# Computed density and shear modulus for crystals that contain sodium

Here are 15 crystals that contain sodium, each with its density and shear modulus. The numbers come from calculations with PET-OMAD-S, run in UPET 0.3.1.

| crystal | density (g/cm³) | shear modulus (GPa) |
|---|---|---|
| NaPt2 (cubic Laves) | 13.13 | 74 |
| NaAuPb (Fmmm) | 9.78 | 10 |
| NaHgP (P6_3mc) | 5.61 | 16 |
| Na2Ag4S3 (C2/m) | 5.40 | 13 |
| NaAg3Cl4 (Pm-3m) | 4.95 | 11 |
| Na3BiSe4 (Cmmm) | 4.91 | 14 |
| Na2In2Se3S (Cm) | 4.91 | 25 |
| Na2Cd3Se3S (R3m) | 4.48 | 13 |
| Na3AgBr4 (Pm-3m) | 4.14 | 13 |
| NaTiS2 (R-3m) | 3.19 | 39 |
| Na3LiCr2O8 (Amm2) | 2.76 | 16 |
| CsNa2 (P6_3/mmc) | 1.84 | 2 |
| Na2Se (Pn-3m) | 1.71 | 10 |
| Na4H3Cl (Pm-3m) | 1.56 | 16 |
| NaLiH2 (P4/mmm) | 1.20 | 24 |

Sorting the crystals by shear modulus does not sort them by density in any recognisable way. The shear modulus is highest for NaPt2 (74 GPa) and lowest for CsNa2 (2 GPa).